## Results for crystals that contain indium, density, minimum direct gap and volume per atom

For 20 crystals that contain indium, density, minimum direct gap and volume per atom were computed with rev-vdW-DF2, using VASP, and are collected below. The mean atomic mass follows from the formula alone and is not an output of the runs.

| crystal | structure | density (g/cm³) | minimum direct gap (eV) | mean atomic mass (u) | volume per atom (Å³) |
|---|---|---|---|---|---|
| In2B3N5 | Fmm2 | 4.781 | 2.52 | 33 | 11.535 |
| KInBrCl | Amm2 | 3.571 | 2.13 | 67 | 31.300 |
| InI3 | P2_1/c | 4.800 | 1.84 | 124 | 42.860 |
| InH2N | P3m1 | 4.136 | 1.76 | 33 | 13.134 |
| GaInS2 | Cm | 4.653 | 1.69 | 62 | 22.185 |
| InBiS2 | P3m1 | 4.388 | 1.66 | 97 | 36.704 |
| In2IBr | Amm2 | 5.206 | 1.21 | 109 | 34.800 |
| GaInS2 | P3m1 | 4.289 | 0.83 | 62 | 24.070 |
| AlIn2N3 | Cmcm | 6.158 | 0.56 | 50 | 13.422 |
| CaInH2N | P-6m2 | 2.814 | 0.55 | 34 | 20.168 |
| InGe2SbSe5 | P3m1 | 5.830 | 0.52 | 86 | 24.581 |
| InGeTe3 | P-31m | 5.934 | 0.52 | 114 | 31.915 |
| In2SeS | P-6m2 | 4.984 | 0.39 | 85 | 28.375 |
| GaInSe2 | P-6m2 | 5.179 | 0.35 | 86 | 27.453 |
| GaIn3Se3S | Cm | 5.106 | 0.34 | 85 | 27.769 |
| AlIn7Te8 | Cm | 5.388 | 0.29 | 116 | 35.665 |
| MgIn2Se4 | R-3m | 4.898 | 0.28 | 81 | 27.600 |
| GaInSe2 | P6_3mc | 5.184 | 0.27 | 86 | 27.426 |
| In2AsBr | P-6m2 | 4.278 | 0.25 | 96 | 37.305 |
| ZnIn2S4 | P6_3mc | 4.340 | 0.15 | 60 | 23.133 |

The largest volume per atom in the table belongs to InI3 (42.860 Å³), the smallest volume per atom to In2B3N5 (11.535 Å³). Sorting by mean atomic mass roughly sorts by volume per atom as well, with a higher mean atomic mass usually meaning a larger volume per atom. Not every pair follows the tendency. The mean atomic mass of InGe2SbSe5 is higher than that of KInBrCl (86 u versus 67 u), while its volume per atom of 24.581 Å³ is smaller than the 31.300 Å³ of KInBrCl.